# Crystals that contain gold: calculated mean nearest-neighbour distance, density, elastic constant C44 and minimum optical phonon frequency

For 14 crystals that contain gold, the mean nearest-neighbour distance, density, elastic constant C44 and minimum optical phonon frequency were calculated with MACE-MPA-0. The program used was MACE. The table below shows the results.

| crystal | structure | mean nearest-neighbour distance (Å) | density (g/cm³) | C44 (GPa) | min. optical phonon at Γ (cm⁻¹) |
|---|---|---|---|---|---|
| ErCoAuB2 | I-4m2 | 2.1954 | 11.76 | 69.4 | 96 |
| Li2NiAuO4 | I-4m2 | 2.0703 | 7.02 | 69.0 | 139 |
| Fe2Ni3Au3 | P-4m2 | 2.6496 | 13.05 | 67.7 | 66 |
| CuAu | P4/mmm | 2.7243 | 14.32 | 65.0 | 138 |
| Al3Ni2Au3 | P4mm | 2.5878 | 10.91 | 54.8 | 50 |
| Li4Au2SiSn | R3m | 2.6300 | 7.45 | 28.5 | 48 |
| La3Au3As4 | I-43d | 2.8407 | 8.94 | 23.0 | 31 |
| MgInAu2Sn | P-6m2 | 2.8135 | 9.24 | 18.9 | 30 |
| In2AgAuPd2 | P3m1 | 2.8231 | 11.47 | 15.3 | 58 |
| Y2AgAuO4 | P-6m2 | 2.1213 | 6.61 | 13.2 | 39 |
| In2Au3Pd3 | R-3m | 2.7871 | 13.23 | 11.2 | 43 |
| NiAuPd2Ge2 | P-6m2 | 2.5754 | 11.09 | 10.5 | −75 |
| Rb4AuRhC4 | P-3m1 | 2.1727 | 4.29 | 4.8 | 41 |
| Cu2Ag2Au3Sn2 | P3m1 | 2.7696 | 12.01 | 1.7 | 23 |

The table shows a tendency for the elastic constant C44 to increase with the minimum optical phonon frequency. Some crystals do not fit this tendency. Compare In2Au3Pd3 and La3Au3As4. In2Au3Pd3 has the higher minimum optical phonon frequency, 43 cm⁻¹ against 31 cm⁻¹. Its elastic constant C44, however, is lower: 11.2 GPa against 23.0 GPa. Likewise, Rb4AuRhC4 does not follow the tendency when set against MgInAu2Sn. With 41 cm⁻¹, Rb4AuRhC4 has the higher minimum optical phonon frequency, while MgInAu2Sn has 30 cm⁻¹. The elastic constant C44 of Rb4AuRhC4, however, is lower: 4.8 GPa, where MgInAu2Sn has 18.9 GPa. For the 3 crystals that contain silver, the mean elastic constant C44 is 10.1 GPa, compared with 38.4 GPa for the others. When a phonon frequency in the table is negative, read it as imaginary. A structure with imaginary frequencies is not stable in the form in which it was computed.